This table holds calculated values for 10 crystals that contain carbon. It gives their shear modulus, elastic constant C11 and Fermi velocity. LDA in SIESTA was used.

| crystal | structure | shear modulus (GPa) | C11 (GPa) | mean Fermi velocity (×10⁵ m/s) |
|---|---|---|---|---|
| TaC | rock salt | 245.30 | 829 | 9.8 |
| NbC | rock salt | 228.82 | 760 | 8.2 |
| VC | rock salt | 231.79 | 727 | 4.9 |
| TaNbC2 | P4/mmm | 254.03 | 668 | 8.8 |
| ZrMoCN | R3m | 175.82 | 547 | 5.1 |
| HfTiC2 | P4/mmm | 195.33 | 520 | 5.3 |
| Zr2CN | P4/mmm | 192.37 | 512 | 8.1 |
| Zr2PC | P4/mmm | 126.34 | 347 | 7.1 |
| MoSiC2 | P-4m2 | 62.52 | 341 | 4.0 |
| Sc2CN | R-3m | 105.10 | 325 | 4.3 |

The Fermi velocity ranges from 4.0 ×10⁵ m/s for MoSiC2 to 9.8 ×10⁵ m/s for TaC. The Fermi velocity and the shear modulus tend to rise together. A higher Fermi velocity mostly goes with a higher shear modulus.

Zr2CN is an exception. Its Fermi velocity is higher than that of VC (8.1 ×10⁵ m/s against 4.9 ×10⁵ m/s). But its shear modulus is lower: 192.37 GPa against 231.79 GPa. Consider VC 4.9 ×10⁵ m/s, NbC 8.2 ×10⁵ m/s, TaC 9.8 ×10⁵ m/s. One element goes down a group from each crystal to the next. The Fermi velocity rises every time.